# Computed density of states near the Fermi level and maximum zone-centre phonon frequency without LO shift of crystals of space group P-3m1

Here are 18 crystals of space group P-3m1 with their density of states near the Fermi level and maximum zone-centre phonon frequency without LO shift, calculated with r2SCAN using the unnamed plane-wave code. The average atomic mass column needs no calculation beyond the formula itself.

| crystal | DOS within 0.2 eV of the Fermi level (states/eV per atom) | mean atomic mass (u) | max. phonon at Γ, no LO shift (cm⁻¹) |
|---|---|---|---|
| Ge2C | 0.148 | 52.42 | 656 |
| Al3Pt2 | 0.164 | 94.22 | 360 |
| Hg2SnS3 | 0.213 | 102.68 | 205 |
| Rh3Si2 | 0.229 | 72.98 | 365 |
| Al3Ag2 | 0.274 | 59.34 | 299 |
| Ag2AuSb | 0.313 | 133.62 | 152 |
| Co2RuSi6 | 0.316 | 43.05 | 395 |
| InAg | 0.320 | 111.34 | 152 |
| TaNb2C3 | 0.326 | 67.13 | 656 |
| In3Ni2 | 0.332 | 92.37 | 208 |
| Ga3Ag2 | 0.348 | 84.98 | 163 |
| In3Ag2 | 0.366 | 112.04 | 132 |
| Ti3CN2 | 0.378 | 30.60 | 659 |
| ZrTaN2 | 0.402 | 75.05 | 482 |
| TaWC2 | 0.440 | 97.20 | 658 |
| NiPdSn2 | 0.472 | 100.63 | 239 |
| NbRuN2 | 0.552 | 55.50 | 654 |
| PtRh | 1.704 | 149.00 | 223 |

The highest maximum zone-centre phonon frequency without LO shift belongs to Ti3CN2 (659 cm⁻¹), while In3Ag2 has the lowest (132 cm⁻¹). There is a tendency for a higher mean atomic mass to come with a lower maximum zone-centre phonon frequency without LO shift. Compare TaWC2 with Al3Ag2. The mean atomic mass of TaWC2 is higher (97.20 u against 59.34 u), and still its maximum zone-centre phonon frequency without LO shift of 658 cm⁻¹ is higher than that of Al3Ag2, which is 299 cm⁻¹. Likewise, NiPdSn2 has a higher mean atomic mass than Ga3Ag2, 100.63 u against 84.98 u, but a higher maximum zone-centre phonon frequency without LO shift, 239 cm⁻¹ against 163 cm⁻¹. The 4 crystals that contain carbon have a mean maximum zone-centre phonon frequency without LO shift of 657 cm⁻¹, and the others one of 288 cm⁻¹.